The table lists the density of states near the Fermi level and net spin moment per atom of 10 films with (001) faces that contain oxygen. All values were calculated with PBEsol in VASP.

| crystal | crystal structure | film | DOS within 0.2 eV of the Fermi level (states/eV per atom) | net moment per atom (μB) |
|---|---|---|---|---|
| Mn2CoO3(001) | Immm | 8.9 Å | 0.78 | 1.9 |
| Mn3Co2O5(001) | – | 11 Å, Co at the surface | 0.62 | 1.8 |
| MgFeCoO3(001) | – | 13 Å, Co at the surface | 0.73 | 1.1 |
| MnO2(001) | rutile | 7.1 Å | 0.58 | 0.8 |
| TaFeO4(001) | P2_1/c | 10.2 Å | 0.41 | 0.8 |
| Li2TiNiO4(001) | – | 8 Å, Ni at the surface | 0.30 | 0.2 |
| HfVO4(001) | P2_1/c | 15.3 Å | 0.40 | 0.2 |
| YCrO4(001) | I4_1/a | 8.4 Å | 0.44 | 0.2 |
| Ti2Ru3O10(001) | – | 8 Å, Ti at the surface | 0.51 | 0.2 |
| Sr2VO4(001) | – | 13 Å, Sr at the surface | 0.36 | 0.1 |

The density of states near the Fermi level is highest for Mn2CoO3(001) (0.78 states/eV per atom) and lowest for Li2TiNiO4(001) (0.30 states/eV per atom). On the whole, the net spin moment per atom and the density of states near the Fermi level rise together, though not in every case.

TaFeO4(001) and Ti2Ru3O10(001) are an exception. TaFeO4(001) has a larger net spin moment per atom than Ti2Ru3O10(001) (0.8 μB and 0.2 μB), but a lower density of states near the Fermi level (0.41 states/eV per atom and 0.51 states/eV per atom). Averaged over the 3 crystals that contain cobalt, the density of states near the Fermi level is 0.71 states/eV per atom. For the others it is 0.43 states/eV per atom.